# Crystals that contain gallium: calculated mean nearest-neighbour distance and density

The table gives the mean nearest-neighbour distance and density calculated for 17 crystals that contain gallium. The calculations were performed with CP2K at the LDA level. The mean atomic mass was obtained from the formula and not from the calculations.

```
crystal,structure,mean nearest-neighbour distance (Å),density (g/cm³),mean atomic mass (u)
GaInCu2Se4,I-42m,2.4071,5.83,78.44
GaInBAs3,Imm2,2.3166,5.66,70.02
Ga3In5Te3Se5,Cm,2.5822,5.64,97.56
AlGa4InSb6,P3m1,2.6451,5.51,95.94
AlGa2In2Sb5,R3m,2.6611,5.51,100.49
Ga2Se5,C2/m,2.4173,5.37,76.33
YAlGa2N4,Pm,1.9288,5.25,38.92
Ga2In2SbP3,Cmm2,2.4493,5.01,72.97
Ca3Ga3Ge2SnH3,R3,2.0659,4.80,49.70
Al2Ga5Sb4P3,R3m,2.4549,4.79,70.18
ZnAlGaSiAs4,I-4,2.3830,4.72,61.23
GaBAs2,P-6m2,2.1619,4.44,57.59
Ga3InP4,P3m1,2.3624,4.44,55.99
Ga3BP3N,Cm,1.9742,4.41,40.86
Al2GaN3,P3m1,1.8829,4.36,27.62
Ga3B2P4N,R3m,1.9869,4.19,36.87
GaSi11,Cm,2.4580,3.50,31.55
```

A tendency for the mean nearest-neighbour distance to be larger in crystals whose mean atomic mass is higher can be seen in the table. Contrary to this tendency, GaInBAs3 has a higher mean atomic mass than GaSi11 (70.02 u against 31.55 u), while its mean nearest-neighbour distance is smaller (2.3166 Å against 2.4580 Å). Among the crystals considered, AlGa2In2Sb5 has the largest mean nearest-neighbour distance, at 2.6611 Å, while the smallest mean nearest-neighbour distance, 1.8829 Å, is obtained for Al2GaN3.